This table gives the mean nearest-neighbour distance, minimum direct gap and ionisation energy of 20 films that contain gallium. Every value was computed with PBEsol using VASP 6.6.1.

```
crystal            crystal structure                    film  mean nearest-neighbour distance (Å)  minimum direct gap (eV)  ionisation energy (eV)
GaNO4(100)                       I-4                   6.8 Å                               1.4261                    2.455                   7.130
GaN(11-20)                      R-3m                   6.3 Å                               1.6677                    0.609                   4.302
Ga2O3(100)                      C2/m                   6.0 Å                               1.8661                    2.241                   7.096
Al2GaN3(11-20)                 P-3m1                   5.8 Å                               1.9168                    0.219                   4.664
GaInN2(010)                       Cm                   6.7 Å                               1.9441                    0.940                   5.552
Ga2AsN(11-20)                      –  7 Å, As at the surface                               2.0310                    0.623                   4.975
ScGaN2(11-20)                   R-3m                   4.7 Å                               2.0326                    0.158                   3.872
Sc2GaInN4(110)                P4/mmm                   9.0 Å                               2.1409                    0.350                   4.074
GaInAsN(11-20)                   R3m                   7.2 Å                               2.1546                    0.463                   4.556
Ga5P4N(100)                     Imm2                   7.4 Å                               2.1605                    1.529                   5.510
Li2Ga2TeS3(11-20)                  –  8 Å, Te at the surface                               2.2888                    1.670                   5.783
AlGa5P6(010)                      Cm                  17.3 Å                               2.3415                    1.457                   5.373
Ga5As2P3(11-20)                  R3m                   5.9 Å                               2.3678                    0.467                   5.230
AlGa2SbP2(11-20)                P3m1                   8.0 Å                               2.3876                    1.165                   5.038
GaAs(110)                          –  8 Å, As at the surface                               2.4383                    1.260                   5.003
Ga3In2As5(010)                    Cm                   4.1 Å                               2.4430                    1.634                   5.173
Al2GaSb2As(010)                 Imm2                  19.1 Å                               2.5306                    0.615                   4.788
Ga4InSb5(11-20)                  R3m                   4.4 Å                               2.6280                    1.234                   4.836
GaIn4Sb5(100)                   Imm2                   4.6 Å                               2.7195                    1.186                   4.817
GaInBiSb(11-20)                  R3m                   9.1 Å                               2.7310                    0.526                   4.354
```

Values of ionisation energy range from 3.872 eV for ScGaN2(11-20) up to 7.130 eV for GaNO4(100). As a rule, though not always, the entries with a larger minimum direct gap also show a higher ionisation energy. Consider GaIn4Sb5(100) and Ga5As2P3(11-20). Although the minimum direct gap of GaIn4Sb5(100) is larger (1.186 eV against 0.467 eV), its ionisation energy is lower: 4.817 eV against 5.230 eV. Also against the trend: GaAs(110) has a larger minimum direct gap than GaInN2(010) (1.260 eV vs. 0.940 eV) but a lower ionisation energy (5.003 eV vs. 5.552 eV).